### Crystals of space group P3m1 and their computed maximum zone-centre phonon frequency without LO shift and mean nearest-neighbour distance

I calculated the maximum zone-centre phonon frequency without LO shift and mean nearest-neighbour distance of 14 crystals of space group P3m1 with PET-MAD-S 1.6, using UPET 0.3.1, and put the results in the table below.

```
crystal,"max. phonon at Γ, no LO shift (cm⁻¹)",mean nearest-neighbour distance (Å)
NbWSiC,650.82,2.31
CdPbTeS,234.07,2.78
Hg4SeS3,269.91,2.58
ZrSiGe2,354.44,2.48
Ga3InSb4,216.88,2.68
AlWC2,794.02,1.98
Hg2TeSe,162.47,2.73
CdSnTeSe,152.40,2.79
K3BiSbCl9,310.89,2.77
Al12CuAgIr2,412.72,2.54
InBSbAs,596.89,2.27
Zn8Se3S5,335.72,2.36
Sc3AlGa2N6,744.99,1.98
TaAl2W,398.85,2.79
```

As a rough trend, the entries with a larger mean nearest-neighbour distance have a lower maximum zone-centre phonon frequency without LO shift. I'd point to TaAl2W and Ga3InSb4 as one exception. The mean nearest-neighbour distance is 2.79 Å for TaAl2W and 2.68 Å for Ga3InSb4, while the maximum zone-centre phonon frequency without LO shift is 398.85 cm⁻¹ for TaAl2W and 216.88 cm⁻¹ for Ga3InSb4, so the maximum zone-centre phonon frequency without LO shift of TaAl2W is higher despite its larger mean nearest-neighbour distance.